For 11 point defects in crystals that contain barium, the change in volume per atom and maximum gap near the Fermi level were calculated with r2SCAN using VASP. The results are collected in the following table.

```
crystal      crystal structure                      defect  change in volume (%)  max. gap near the Fermi level (eV)
BaZnAsF                 P4/nmm                      25% Te                  4.19                                 0.3
Ba2TiPbO6                Fm-3m   N-doped, cell of 30 atoms                  0.73                                 0.7
BaAg2SnS4                 I222  Sb-doped, cell of 32 atoms                  0.53                                 0.7
BaNiO2                    Cmcm                      25% Al                  0.56                                 0.7
BaMg2P2                  P-3m1                    11.1% Rb                  0.32                                 1.5
BaSr7Ti8O24              Pm-3m   Y-doped, cell of 40 atoms                 -0.54                                 2.5
BaTiO3                    Amm2  Lu-doped, cell of 40 atoms                 -2.19                                 2.5
BaPS3                   P2_1/c                      25% Ge                  2.19                                 2.6
Ba2H3NO6                 P-62m  Sr-doped, cell of 24 atoms                 -3.77                                 3.0
Ba2ZrHfO6                Fm-3m   K-doped, cell of 40 atoms                 -0.17                                 4.0
BaCl2                 fluorite   Y-doped, cell of 24 atoms                 -3.39                                 5.4
```

The change in volume per atom and the maximum gap near the Fermi level tend to move in opposite directions: where the change in volume per atom is larger, the maximum gap near the Fermi level is mostly smaller. BaPS3 with 25% Ge and Sb-doped BaAg2SnS4 run against this tendency. BaPS3 with 25% Ge has the larger change in volume per atom of the two (2.19 % against 0.53 %), yet its maximum gap near the Fermi level is larger (2.6 eV against 0.7 eV). Y-doped BaCl2 shows the largest maximum gap near the Fermi level, 5.4 eV, whereas BaZnAsF with 25% Te shows the smallest, 0.3 eV.